### Calculated density of states near the Fermi level and work function of sheets that contain sulfur

The density of states near the Fermi level and work function of 16 sheets that contain sulfur were computed with GPAW 26.7.0, using r2SCAN, and are shown in the following table. Before these calculations, all structures were relaxed with PBE+D3(BJ).

| crystal | form | DOS within 0.2 eV of the Fermi level (states/eV per atom) | work function (eV) |
|---|---|---|---|
| NbS2 | parallel, S over a hollow | 0.8 | 6.210 |
| TaS2 | parallel, S over a hollow | 0.7 | 6.082 |
| VS2 | turned 180°, S over S | 0.7 | 5.592 |
| ReMoS4 | single layer | 0.5 | 4.636 |
| TaMoS4 | 2 layers | 0.4 | 6.155 |
| TiTaSe2S2 | 2 layers | 0.4 | 5.207 |
| NbMoSe2S2 | 2 layers | 0.4 | 5.859 |
| TaWS4 | 2 layers | 0.4 | 6.009 |
| LiTa2S4 | 2 layers | 0.4 | 5.909 |
| Ta2SiS2 | turned 180°, S over S | 0.3 | 5.225 |
| B2TeS2 | single layer | 0.3 | 3.698 |
| Nb2CS2 | 3 layers | 0.3 | 5.715 |
| TiSeS | turned 180°, Se over Se | 0.2 | 5.567 |
| Nb2PdS6 | 2 layers | 0.2 | 5.665 |
| ZrSnSe2S2 | single layer | 0.1 | 6.068 |
| TiS2 | 5 layers | 0.1 | 5.941 |

The work function ranges from 3.698 eV for B2TeS2 to 6.210 eV for NbS2. The density of states near the Fermi level does not follow the work function in any clear way here.